Below are 10 crystals of space group I4/mmm. Their maximum atomic spin moment, density of states near the Fermi level and degree of spin polarisation near the Fermi level come from PBE calculations run in CP2K 2026.2. The mean atomic mass is read off the formula, so it does not depend on the calculations.

| crystal | mean atomic mass (u) | max. spin moment of an atom (μB) | DOS within 0.2 eV of the Fermi level (states/eV per atom) | degree of spin polarisation (%) |
|---|---|---|---|---|
| MnNi2Pd | 70 | 3.885 | 1.243 | 53.50 |
| KCr2As2 | 59 | 3.130 | 0.397 | 48.88 |
| CaMn2Ge2 | 59 | 2.746 | 0.520 | 32.04 |
| VAl2 | 35 | 0.754 | 0.880 | 28.05 |
| SrCo2As2 | 71 | 0.591 | 0.628 | 22.60 |
| TiAl2Ni | 40 | 1.083 | 0.994 | 17.73 |
| Ba2RuO4 | 63 | 1.135 | 0.476 | 13.05 |
| ZrRu2N3 | 56 | 0.548 | 0.554 | 11.00 |
| MnGaNi2 | 61 | 3.627 | 0.465 | 0.72 |
| LaCo2As2 | 81 | 0.844 | 0.574 | 0.68 |

The densities of states near the Fermi level do not follow the maximum atomic spin moments in any clear way in these data.